### Table of minimum direct gap and mean nearest-neighbour distance for crystals that contain chlorine

Here we collect 9 crystals that contain chlorine. For each, the minimum direct gap and mean nearest-neighbour distance were calculated with r2SCAN+D3(BJ), using the unnamed plane-wave code.

\begin{tabular}{lrr}
\hline
crystal & minimum direct gap (eV) & mean nearest-neighbour distance (Å) \\
\hline
Li2ClF (P4/mmm) & 7.29 & 2.28 \\
MgCl2 (CdI2 type) & 6.42 & 2.50 \\
Na6CdCl8 (Fm-3m) & 4.89 & 2.71 \\
LiCuCl2 (R-3m) & 2.85 & 2.53 \\
NaNbCl6 (P2\_1/c) & 2.56 & 2.41 \\
Sn2AsPCl2 (Pm) & 1.83 & 2.42 \\
TeH5C9ClO (P-1) & 1.04 & 1.29 \\
Au5HCl4 (I4/mmm) & 0.22 & 2.19 \\
H7C14N2Cl (P-1) & 0.16 & 1.20 \\
\hline
\end{tabular}

For the mean nearest-neighbour distance, the two extremes are Na6CdCl8, at 2.71 Å, and H7C14N2Cl, at 1.20 Å. Crystals with a larger mean nearest-neighbour distance mostly have a larger minimum direct gap as well, although this is a tendency rather than a strict rule. Not every pair follows this. Although LiCuCl2 has a larger mean nearest-neighbour distance than Li2ClF (2.53 Å against 2.28 Å), its minimum direct gap is smaller (2.85 eV against 7.29 eV). MgCl2 and LiCuCl2 have nearly the same mean nearest-neighbour distance (2.50 Å and 2.53 Å), yet their values of minimum direct gap differ clearly: 6.42 eV against 2.85 eV.